Calculated effective hole mass, band gap and effective electron mass for crystals that contain oxygen

Below are 9 crystals that contain oxygen with their effective hole mass, band gap and effective electron mass. All values were calculated in CP2K at the LDA level. The crystal structures used here come from relaxations done with PBE. Not all of these crystals need be possible to make. The calculations do not settle that, and some exist only on paper.

```
crystal	structure	hole mass (mₑ)	band gap (eV)	electron mass (mₑ)
Al2O3	Ia-3	2.914	5.13	0.4
NaLaZr2O6	Amm2	1.460	3.32	0.7
ScGa3O6	R3	1.820	2.86	0.3
Si2SnCO8	C2	3.129	2.76	0.7
La2MgO4	I4/mmm	1.913	2.33	0.5
ZrTiPb2O6	Amm2	0.562	2.11	0.3
Mg3Zn2O5	R-3m	1.162	2.06	0.3
Mg3Zn5O8	Imm2	0.943	1.45	0.2
Zn3Ga2O6	R3m	0.844	0.76	0.2
```

There is a general tendency here for a larger effective electron mass to go with a larger band gap. Si2SnCO8 goes against this: its effective electron mass is larger than that of Al2O3 (0.7 mₑ against 0.4 mₑ), yet its band gap of 2.76 eV is smaller than the 5.13 eV of Al2O3. La2MgO4 and ScGa3O6 likewise break the pattern. Although the effective electron mass of La2MgO4 is larger (0.5 mₑ against 0.3 mₑ), its band gap is smaller (2.33 eV against 2.86 eV). Split by whether they contain zinc: 3 crystals do, with a mean band gap of 1.42 eV, and the rest average 3.08 eV.